The table summarizes PBEsol results from SIESTA 5.4.2 for the lattice parameter b and volume per atom of 8 crystals of space group Pmn2_1 that contain arsenic. The mean atomic mass is not a calculated result but follows directly from the chemical formula.

<table>
<tr><th>crystal</th><th>b (Å)</th><th>volume per atom (Å³)</th><th>mean atomic mass (u)</th></tr>
<tr><td>Ga2AsN</td><td>7.36</td><td>16.511</td><td>57</td></tr>
<tr><td>Ga2AsP</td><td>7.90</td><td>21.783</td><td>61</td></tr>
<tr><td>GaAlAs2</td><td>6.96</td><td>23.137</td><td>62</td></tr>
<tr><td>RuAsN</td><td>5.60</td><td>12.462</td><td>63</td></tr>
<tr><td>Ga2InSbAsP</td><td>8.32</td><td>25.843</td><td>80</td></tr>
<tr><td>GaInAs2</td><td>7.26</td><td>25.920</td><td>84</td></tr>
<tr><td>Ga2SbAs</td><td>8.41</td><td>26.056</td><td>84</td></tr>
<tr><td>Ga6BiSbAs4</td><td>8.34</td><td>25.523</td><td>87</td></tr>
</table>

Looking down the table, the crystals with a higher mean atomic mass mostly show a larger volume per atom as well. Not every crystal follows this pattern. Compare RuAsN and Ga2AsP, whose mean atomic mass values are 63 u and 61 u, respectively. Although the mean atomic mass of RuAsN is higher, its volume per atom (12.462 Å³) is smaller than that of Ga2AsP (21.783 Å³). Among these crystals, Ga2SbAs has the largest volume per atom at 26.056 Å³, while RuAsN has the smallest at 12.462 Å³.